A look at the maximum zone-centre phonon frequency without LO shift, minimum optical phonon frequency and mean nearest-neighbour distance of crystals of space group P-6m2

Here are 10 crystals of space group P-6m2, each with its maximum zone-centre phonon frequency without LO shift, minimum optical phonon frequency and mean nearest-neighbour distance. None of these numbers is measured. They come from SevenNet-l3i5 calculations that I ran in SevenNet.

| crystal | max. phonon at Γ, no LO shift (cm⁻¹) | min. optical phonon at Γ (cm⁻¹) | mean nearest-neighbour distance (Å) |
|---|---|---|---|
| CaY6Ag | 140.39 | -55 | 3.5152 |
| Au4Si3Ge3 | 197.65 | -99 | 2.6262 |
| YGaRu3Bi | 233.50 | -48 | 2.7250 |
| MgAg4Ge | 241.09 | -57 | 2.7536 |
| TiCo6W | 274.99 | 87 | 2.4937 |
| Al2Co3Ru3 | 319.42 | 42 | 2.5934 |
| MgCo4Ge | 367.23 | -96 | 2.3937 |
| TiNb2CN2 | 610.45 | 105 | 2.2358 |
| TaW2N3 | 632.84 | 69 | 2.1936 |
| VMo2C3 | 745.81 | 82 | 2.1589 |

The mean nearest-neighbour distances range from 2.1589 Å for VMo2C3 up to 3.5152 Å for CaY6Ag. As a rule of thumb, the mean nearest-neighbour distance and the maximum zone-centre phonon frequency without LO shift pull in opposite directions here: where the mean nearest-neighbour distance is larger, the maximum zone-centre phonon frequency without LO shift tends to be lower. The tendency does not hold for MgAg4Ge compared with Au4Si3Ge3. Although the mean nearest-neighbour distance of MgAg4Ge is larger (2.7536 Å against 2.6262 Å), its maximum zone-centre phonon frequency without LO shift, 241.09 cm⁻¹, is higher than the 197.65 cm⁻¹ of Au4Si3Ge3. A word on reading the table: negative entries are really imaginary frequencies, and any such entry means the crystal is not stable in this arrangement.